We calculated the linear thermal expansion coefficient at 300 K, heat capacity at 300 K, Grüneisen parameter and band gap of 7 crystals that contain potassium. The method was PBEsol. The program was VASP 6.6.1. The results are collected in the table below.

<table>
<tr><th>crystal</th><th>structure</th><th>linear thermal expansion at 300 K (×10⁻⁶/K)</th><th>isobaric heat capacity at 300 K (J/(K·mol of atoms))</th><th>Grüneisen parameter at 300 K</th><th>band gap (eV)</th></tr>
<tr><td>KBrF4</td><td>I4/mcm</td><td>42.07</td><td>23.30</td><td>1.33</td><td>3.217</td></tr>
<tr><td>K2HCl</td><td>P4/mmm</td><td>43.02</td><td>23.95</td><td>1.64</td><td>3.493</td></tr>
<tr><td>K4Li4TeS3</td><td>I4mm</td><td>29.44</td><td>23.73</td><td>1.40</td><td>2.797</td></tr>
<tr><td>KZnSb</td><td>P6_3/mmc</td><td>22.61</td><td>24.81</td><td>1.20</td><td>0.600</td></tr>
<tr><td>KCu2Se2</td><td>I4/mmm</td><td>24.62</td><td>25.23</td><td>1.42</td><td>0.000</td></tr>
<tr><td>KMgSb</td><td>P4/nmm</td><td>21.87</td><td>24.52</td><td>1.25</td><td>1.296</td></tr>
<tr><td>K2AuSb</td><td>Cmcm</td><td>33.67</td><td>25.55</td><td>1.44</td><td>0.904</td></tr>
</table>

Now compare the heat capacity at 300 K with the band gap. Crystals with a higher heat capacity at 300 K mostly have a smaller band gap. This is a tendency, not a strict rule. Not every crystal follows this trend. Compare K2HCl with KBrF4. K2HCl has the higher heat capacity at 300 K of the two, 23.95 J/(K·mol of atoms) against 23.30 J/(K·mol of atoms). Yet its band gap is larger, 3.493 eV against 3.217 eV.